Entries: 19 crystals of two elements. For each, density of states near the Fermi level and maximum zone-centre phonon frequency without LO shift as calculated with LDA (SIESTA).

| crystal | structure | DOS within 0.2 eV of the Fermi level (states/eV per atom) | max. phonon at Γ, no LO shift (cm⁻¹) |
|---|---|---|---|
| InBi | rock salt | 0.62 | 101.38 |
| Au5Sn | R32 | 0.26 | 164.05 |
| Hf2Ag | I4/mmm | 0.41 | 168.14 |
| ZrRh | CsCl type | 0.91 | 170.66 |
| TaIr5 | C2/m | 0.84 | 184.90 |
| ZnAg | P4/mmm | 0.23 | 189.70 |
| In3Rh2 | P-3m1 | 0.63 | 211.84 |
| ScSb | rock salt | 0.18 | 224.74 |
| Cu3Pd | Cu3Au type | 0.35 | 268.74 |
| NbGe | rock salt | 0.72 | 272.91 |
| AlRh | CsCl type | 0.25 | 291.90 |
| Ni3Se2 | R32 | 0.42 | 293.36 |
| NiB | CsCl type | 0.43 | 349.09 |
| AlW3 | Pm-3n | 0.41 | 353.09 |
| TaSi | Cmmm | 0.41 | 404.45 |
| Ni2Si | antifluorite | 0.67 | 420.44 |
| MoN | WC type | 0.52 | 527.39 |
| Nb2N | CdI2 type | 0.37 | 559.94 |
| WO2 | P4_2/mnm | 0.24 | 772.99 |

Checked maximum zone-centre phonon frequency without LO shift against density of states near the Fermi level: no clear connection in these data. The highest density of states near the Fermi level belongs to ZrRh (0.91 states/eV per atom) and the lowest to ScSb (0.18 states/eV per atom). Similar maximum zone-centre phonon frequency without LO shift, different density of states near the Fermi level: Hf2Ag (168.14 cm⁻¹, 0.41 states/eV per atom) and ZrRh (170.66 cm⁻¹, 0.91 states/eV per atom).